VASP 6.6.1 calculations with LDA gave the density, maximum zone-centre phonon frequency without LO shift and band gap of the 9 crystals that contain zinc tabulated below.

```
crystal    structure  density (g/cm³)  max. phonon at Γ, no LO shift (cm⁻¹)  band gap (eV)
Mg3Zn2O5        C2/m              5.1                                568.78          2.770
MgZnSe2         P3m1              4.4                                300.80          1.584
ZnCdSe2          R3m              5.7                                219.49          0.605
MgZn2CdO4       P3m1              5.5                                623.08          0.568
Mg2ZnCdO4     P4/mmm              5.8                                587.04          0.238
ZnSnN2        P2_1/c              6.4                                685.34          0.206
Zn2TeS          P3m1              5.3                                308.96          0.200
NaZn2In2      I4/mmm              6.1                                176.72          0.000
ZnGeN2          P3m1              6.1                                786.75          0.000
```

The density ranges from 4.4 g/cm³ for MgZnSe2 to 6.4 g/cm³ for ZnSnN2. Band gap and density tend to run opposite ways: a larger band gap mostly means a lower density. The tendency fails for ZnCdSe2 compared with Zn2TeS: band gap 0.605 eV against 0.200 eV, yet density 5.7 g/cm³ against 5.3 g/cm³, so its density is higher despite its larger band gap.